Band gaps for a set of crystals of four elements

For this exercise we took 10 crystals of four elements and calculated their band gaps with PBE0, using VASP. The results are in the table. We did not relax the structures in this step. They had already been relaxed with PBEsol. Note for beginners: the mean atomic mass was obtained from the chemical formula alone, not from the calculations.

\begin{tabular}{lrrr}
\hline
crystal & structure & band gap (eV) & mean atomic mass (u) \\
\hline
ScAl2GaN4 & P3m1 & 4.929 & 28.08 \\
ZnAl4CdO8 & F-43m & 5.740 & 29.55 \\
NaSeCN & R3m & 4.894 & 31.99 \\
YbYAl2O6 & P-3m1 & 6.154 & 41.19 \\
BaSrTi2O6 & Cm & 4.288 & 41.67 \\
YSc4In2N7 & Cm & 2.627 & 42.60 \\
YSc2InN4 & P1 & 2.530 & 43.71 \\
Al3GaAs2P2 & R3m & 2.609 & 45.31 \\
AlGa2InAs4 & Pm & 1.781 & 72.62 \\
In6SbAs4P & Cm & 1.169 & 95.11 \\
\hline
\end{tabular}

The band gap and the mean atomic mass tended to move in opposite directions. Crystals whose band gap was larger mostly had a mean atomic mass that was lower. Not all crystals followed this. Compared with ScAl2GaN4, YbYAl2O6 had a larger band gap, 6.154 eV against 4.929 eV, and still a higher mean atomic mass, 41.19 u against 28.08 u. The mean band gap was 2.027 eV for the 4 crystals that contain indium and 4.769 eV for all the others. Looking down the band gap column, we found the largest value for YbYAl2O6 (6.154 eV) and the smallest for In6SbAs4P (1.169 eV).